Crystals of space group Cm: calculated effective electron mass and minimum direct gap

Consider the 11 crystals of space group Cm in the table below, whose effective electron mass and minimum direct gap have been obtained from PBE calculations run in CP2K. The calculations were done on structures relaxed beforehand with a separate method, LDA. The mean atomic mass in the table is not a result of the calculations but follows directly from the formula.

```
crystal,electron mass (mₑ),mean atomic mass (u),minimum direct gap (eV)
AlGa2InAs4,0.047,72.6,0.6
LiAsSe2,0.073,60.0,0.5
GaAlSb2,0.089,85.1,0.4
In2Cd3GeO8,0.153,54.8,0.6
GaInS3,0.173,56.1,1.3
GaInSe3,0.176,84.3,0.7
Al2Ga3InN6,0.213,38.5,2.0
SiGeN2O,0.472,28.9,3.8
Y2HfSiO7,0.496,45.1,5.1
TiZnWO6,1.510,43.7,2.7
La3ScO6,2.226,55.8,3.7
```

The minimum direct gap and the effective electron mass tend to rise together: where the minimum direct gap is larger, the effective electron mass is usually larger too. AlGa2InAs4 and GaAlSb2 go against this tendency. AlGa2InAs4 has the larger minimum direct gap (0.6 eV against 0.4 eV), yet its effective electron mass is smaller: 0.047 mₑ against 0.089 mₑ.